Films with (11-20) faces that contain iodine: electron affinity and minimum direct gap

This page lists the electron affinity and minimum direct gap of 15 films with (11-20) faces that contain iodine. I calculated all values with PBE in VASP 6.6.1.

\begin{tabular}{lrrrr}
\hline
crystal & crystal structure & film & electron affinity (eV) & minimum direct gap (eV) \\
\hline
Sr2H3I(11-20) & P-3m1 & 4.2 Å & 1.5 & 3.07 \\
Cs2IF(11-20) & R-3m & 4.8 Å & 1.5 & 3.58 \\
CsRbI2(11-20) & R-3m & 13.5 Å & 1.8 & 3.36 \\
Cs2RbTlI4(11-20) & – & 11 Å, Tl at the surface & 1.8 & 3.49 \\
Cs2RbKI4(11-20) & – & 11 Å, K at the surface & 1.9 & 3.42 \\
Cs2RbNaI4(11-20) & – & 11 Å, Na at the surface & 2.0 & 3.35 \\
Li2ICl(11-20) & R-3m & 6.0 Å & 2.3 & 3.50 \\
Na3ICl2(11-20) & P-3m1 & 8.5 Å & 2.3 & 3.36 \\
Na3I2Cl(11-20) & P-3m1 & 6.6 Å & 2.5 & 3.07 \\
CsMgICl2(11-20) & – & 7 Å, I at the surface & 2.5 & 3.44 \\
CuAuI2(11-20) & P3m1 & 8.9 Å & 3.4 & 1.89 \\
Mg2AsI(11-20) & R3m & 6.7 Å & 3.6 & 1.37 \\
NaCaLaI6(11-20) & P312 & 15.9 Å & 3.9 & 2.52 \\
LiGaAsI(11-20) & R3m & 6.2 Å & 4.1 & 0.92 \\
AgBiAsI(11-20) & P3m1 & 8.5 Å & 4.5 & 0.74 \\
\hline
\end{tabular}

Sorting by minimum direct gap puts the crystals roughly, but not exactly, in order of falling electron affinity. One case against the trend: for Li2ICl(11-20) the minimum direct gap is 3.50 eV and the electron affinity is 2.3 eV, for Sr2H3I(11-20) the minimum direct gap is 3.07 eV and the electron affinity is 1.5 eV. The larger minimum direct gap here comes with the larger electron affinity.

For the crystals that contain arsenic, 3 in all, the minimum direct gap averages 1.01 eV. For the remaining ones it averages 3.17 eV. Minimum direct gap ranges from 0.74 eV for AgBiAsI(11-20) up to 3.58 eV for Cs2IF(11-20).